**Mean nearest-neighbour distance, formation energy and minimum direct gap across crystals that contain cadmium**

This table holds calculated values of mean nearest-neighbour distance, formation energy and minimum direct gap for 18 crystals that contain cadmium. The calculations used HSE06 and were run in VASP. Unlike the other columns, the mean atomic mass comes from the formula and not from the calculations.

| crystal | structure | mean nearest-neighbour distance (Å) | mean atomic mass (u) | formation energy (eV/atom) | minimum direct gap (eV) |
|---|---|---|---|---|---|
| Sc2CdO4 | R3m | 2.093 | 38.0 | -2.893 | 3.7 |
| Mg4CdSe3S2 | I-4m2 | 2.517 | 51.1 | -1.326 | 3.0 |
| ScCdPS | R3m | 2.505 | 55.1 | -0.991 | 3.1 |
| Li2CdSnS4 | I-42m | 2.427 | 46.7 | -0.952 | 3.1 |
| Be4CdSe3S2 | I-4m2 | 2.220 | 44.9 | -0.915 | 3.1 |
| MgCd2S3 | Immm | 2.660 | 57.6 | -0.909 | 1.7 |
| LiInCd2Se4 | I-42m | 2.594 | 82.8 | -0.886 | 2.1 |
| Na2CdSnSe3S | Cm | 2.561 | 68.3 | -0.835 | 2.0 |
| Zn3Cd2Se4S | R3m | 2.466 | 76.9 | -0.810 | 1.8 |
| Cd2SeS | I-42d | 2.581 | 84.0 | -0.748 | 1.8 |
| CdS | wurtzite | 2.550 | 72.2 | -0.746 | 2.2 |
| CdBr2 | fluorite | 3.009 | 90.7 | -0.746 | 2.4 |
| NaAlCd2Te4 | I-42m | 2.729 | 98.1 | -0.690 | 2.0 |
| ZnCd3TeSe2S | Amm2 | 2.584 | 90.0 | -0.669 | 0.9 |
| InCd2AuSe4 | I-42m | 2.622 | 106.6 | -0.574 | 0.6 |
| CdCu2GeSe2S2 | C2 | 2.336 | 66.8 | -0.495 | 1.3 |
| CdAg2SnTe4 | I-42m | 2.794 | 119.7 | -0.323 | 0.6 |
| CdAg2SiTe4 | I-4 | 2.639 | 108.3 | -0.285 | 1.5 |

The table shows a tendency for the mean atomic mass to rise along with the mean nearest-neighbour distance. Compare MgCd2S3 and Cd2SeS: the mean nearest-neighbour distance is 2.660 Å for MgCd2S3 and 2.581 Å for Cd2SeS, while the mean atomic mass is 57.6 u and 84.0 u. Against the tendency, the mean atomic mass of MgCd2S3 is lower. The mean nearest-neighbour distance spans from 2.093 Å for Sc2CdO4 to 3.009 Å for CdBr2.